Calculated elastic constant C33, Debye temperature and elastic constant C12 for crystals that contain strontium

Below you will find elastic constant C33, Debye temperature and elastic constant C12 of 18 crystals that contain strontium. The numbers come from PET-OMat-S calculations run in UPET.

| crystal | structure | C33 (GPa) | elastic Debye temperature (K) | C12 (GPa) |
|---|---|---|---|---|
| Na4SrSe2I2 | P4/mmm | 23 | 140.1 | 15 |
| SrLi4Se2I2 | P4/mmm | 30 | 196.2 | 15 |
| SrMnPb2 | I4/mmm | 30 | 139.2 | 22 |
| SrMg2Bi2 | P-3m1 | 56 | 196.0 | 18 |
| Sr4Al3GaSi4H4 | P3m1 | 61 | 433.6 | 34 |
| Sr4AlGa3Si4H4 | P3m1 | 64 | 408.7 | 32 |
| SrZrPd2Bi2 | R3m | 68 | 202.2 | 47 |
| SrCaTe2 | P4/mmm | 80 | 220.7 | 30 |
| SrSi2 | CdI2 type | 83 | 387.3 | 41 |
| Sr2CdMoS6 | I4/m | 90 | 245.2 | 43 |
| SrAg2S2 | I4_1/amd | 103 | 202.6 | 15 |
| Ba3Sr3Zn2N6 | P-6 | 104 | 282.5 | 23 |
| SrRhGe3 | I4mm | 112 | 249.0 | 65 |
| SrCaS2 | P4/mmm | 113 | 375.7 | 37 |
| SrCoF6 | R-3m | 127 | 274.2 | 44 |
| SrZnO2 | P4/mmm | 150 | 414.1 | 142 |
| Sr2MnCrO6 | P4/mmm | 211 | 572.5 | 98 |
| Sr2HfCrO6 | P4/mmm | 334 | 534.3 | 112 |

Sr2HfCrO6 comes out on top for elastic constant C33 with 334 GPa, while Na4SrSe2I2 sits at the bottom with 23 GPa. In most cases a higher elastic constant C12 goes along with a higher elastic constant C33. Sr4Al3GaSi4H4 goes against this: its elastic constant C12 is higher than that of SrAg2S2 (34 GPa against 15 GPa), yet its elastic constant C33 is lower (61 GPa against 103 GPa).